Density, minimum optical phonon frequency, maximum zone-centre phonon frequency without LO shift and volume per atom of crystals that contain sodium

For 9 crystals that contain sodium, the density, minimum optical phonon frequency, maximum zone-centre phonon frequency without LO shift and volume per atom were calculated with PET-MAD-S 1.6 using UPET 0.3.1 and are given below.

| crystal | structure | density (g/cm³) | min. optical phonon at Γ (cm⁻¹) | max. phonon at Γ, no LO shift (cm⁻¹) | volume per atom (Å³) |
|---|---|---|---|---|---|
| Na6SeC | P-6m2 | 2.1 | −133 | 320.52 | 22.27 |
| Na4SeS | P4/mmm | 2.3 | 119 | 239.52 | 24.40 |
| Na4AsF | R-3m | 2.5 | −135 | 424.36 | 20.30 |
| NaCaLaCl6 | P312 | 2.7 | 38 | 267.81 | 28.76 |
| Na4Br3Cl | Pm-3m | 3.0 | 57 | 174.36 | 25.29 |
| NaV2HO6 | R3 | 3.4 | −1512 | 1247.77 | 10.76 |
| NaCuS | P4/nmm | 4.0 | 93 | 260.52 | 16.55 |
| NaAs | P4/mmm | 4.1 | 138 | 218.67 | 20.01 |
| NaLaMoO5 | P4/nmm | 4.4 | −63 | 871.90 | 16.00 |

With 1247.77 cm⁻¹, the maximum zone-centre phonon frequency without LO shift of NaV2HO6 is the highest in the table. That of Na4Br3Cl, 174.36 cm⁻¹, is the lowest. As a rule, crystals whose maximum zone-centre phonon frequency without LO shift is higher have a lower minimum optical phonon frequency. An exception is formed by Na4SeS and Na4Br3Cl: Na4SeS has the higher maximum zone-centre phonon frequency without LO shift (239.52 cm⁻¹ against 174.36 cm⁻¹), yet its minimum optical phonon frequency is higher (119 cm⁻¹ against 57 cm⁻¹). In the table, negative phonon frequencies denote imaginary frequencies, which indicate that the structure is not stable in this form.